For 9 crystals that contain aluminium, the band gap and effective electron mass given here were calculated with PBE, using FLEUR. The calculations start from structures that had been relaxed beforehand with PBEsol. The mean atomic mass is not a result of the calculations but follows directly from the formula.

```
crystal    structure  mean atomic mass (u)  band gap (eV)  electron mass (mₑ)
AlInO3        I4/mcm                 37.96           0.89                0.22
MgAlSe2I        P2/m                 67.23           1.12                0.17
K2AlInTe4      I-42m                 91.30           1.28                0.31
AlGaS3           R3c                 38.58           1.67                0.19
AlInO3          R-3c                 37.96           2.18                0.28
AlInO3      P6_3/mmc                 37.96           2.38                0.27
LaAlPbO4        I4mm                 62.44           2.41                0.58
LaYAl2O6      P4/mmm                 37.78           3.18                0.51
LaLuAl2O6       Imm2                 46.38           4.46                0.89
```

Of all entries, MgAlSe2I has the smallest effective electron mass at 0.17 mₑ, and LaLuAl2O6 the largest at 0.89 mₑ. Crystals with a larger band gap mostly also have a larger effective electron mass. For AlInO3 (P6_3/mmc) (band gap 2.38 eV, effective electron mass 0.27 mₑ) and K2AlInTe4 (band gap 1.28 eV, effective electron mass 0.31 mₑ), the tendency fails: the larger band gap belongs to AlInO3 (P6_3/mmc), yet its effective electron mass is smaller.